## Crystals of space group Cc that contain nitrogen: band gap and volume per atom

We calculated the band gap and volume per atom of 12 crystals of space group Cc that contain nitrogen. The method was r2SCAN, and the program was VASP 6.6.1.

```
crystal,band gap (eV),volume per atom (Å³)
SbNO,1.72,20.1
HfGeN2O,3.90,17.0
TiSiN2O,2.82,14.1
Zr2N2O,2.41,12.9
PNO,5.80,12.5
Hf2N2O,2.81,12.4
YZnSiN3,2.58,12.4
ZnInSiN3,1.98,11.8
RuWN2,0.00,10.6
Ti2N2O,1.71,10.5
WMoN2,0.00,10.2
TiMoN2,0.00,9.9
```

Sorting by volume per atom roughly sorts the crystals by band gap as well. Where the volume per atom is larger, the band gap is usually larger. Compare SbNO with PNO. The volume per atom is 20.1 Å³ for SbNO and 12.5 Å³ for PNO. The band gap, however, is 1.72 eV for SbNO and 5.80 eV for PNO, so that of SbNO is smaller. Of all crystals listed, SbNO has the largest volume per atom (20.1 Å³). TiMoN2 has the smallest volume per atom (9.9 Å³).

Calculations of this kind do not show whether all of these crystals can be made. Some of them exist only on paper.